For 11 crystals of space group Pmc2_1, the table reports volume per atom, density and Young's modulus. All entries come from SevenNet-l3i5 calculations run in SevenNet.

| crystal | volume per atom (Å³) | density (g/cm³) | Young's modulus (GPa) |
|---|---|---|---|
| WMoN2 | 10.4 | 12.34 | 293 |
| ScNbSiGe | 17.2 | 5.76 | 153 |
| NaInSnO4 | 13.1 | 5.79 | 120 |
| Ru2AsP | 14.9 | 8.59 | 113 |
| MgZnO2 | 12.3 | 4.09 | 112 |
| YVSi2 | 17.9 | 4.54 | 111 |
| PdPtGe2 | 16.8 | 11.02 | 70 |
| GaNi2Bi | 16.7 | 9.84 | 64 |
| La4Se3SO2 | 25.4 | 5.61 | 49 |
| GaAlSb2 | 30.0 | 4.70 | 46 |
| ZnCuSe2 | 22.1 | 5.38 | 38 |

- Values of Young's modulus range from 38 GPa for ZnCuSe2 up to 293 GPa for WMoN2.
- As a rule, though not always, the entries with a higher Young's modulus show a smaller volume per atom.
- ScNbSiGe and MgZnO2 run against this tendency: ScNbSiGe has the higher Young's modulus of the two (153 GPa against 112 GPa), yet its volume per atom is larger (17.2 Å³ against 12.3 Å³).
- Also against the trend: YVSi2 has a higher Young's modulus than GaNi2Bi (111 GPa vs. 64 GPa) but a larger volume per atom (17.9 Å³ vs. 16.7 Å³).